**The distance to the site's neighbours and change in volume per atom of point defects in crystals that contain sulfur from calculation**

This table holds calculated distance to the site's neighbours and change in volume per atom for 7 point defects in crystals that contain sulfur. The calculations used r2SCAN+D3(BJ) and were run in the unnamed plane-wave code.

```
crystal     crystal structure                      defect  mean distance to neighbours (Å)  change in volume (%)
HfSnSe2S2                P3m1  Sb-doped, cell of 24 atoms                           2.8823                 0.070
NbSn2Se3S3               P3m1  Cl-doped, cell of 36 atoms                           2.7593                 1.028
HfSeS                   P-3m1  As-doped, cell of 48 atoms                           2.6550                −0.355
TiS2                    Fd-3m                    12.5% Se                           2.5521                 1.848
Ta2W2TeS7                P3m1   V-doped, cell of 48 atoms                           2.5093                 0.006
SiS2                CdI2 type                    6.25% Nb                           2.4570                 1.418
MoS2                 P6_3/mmc                      25% Cu                           2.2984                −0.357
```

At the top of the change in volume per atom range is TiS2 with 12.5% Se with 1.848 %, and at the bottom is MoS2 with 25% Cu with −0.357 %. The distance to the site's neighbours does not follow the change in volume per atom in any clear way here.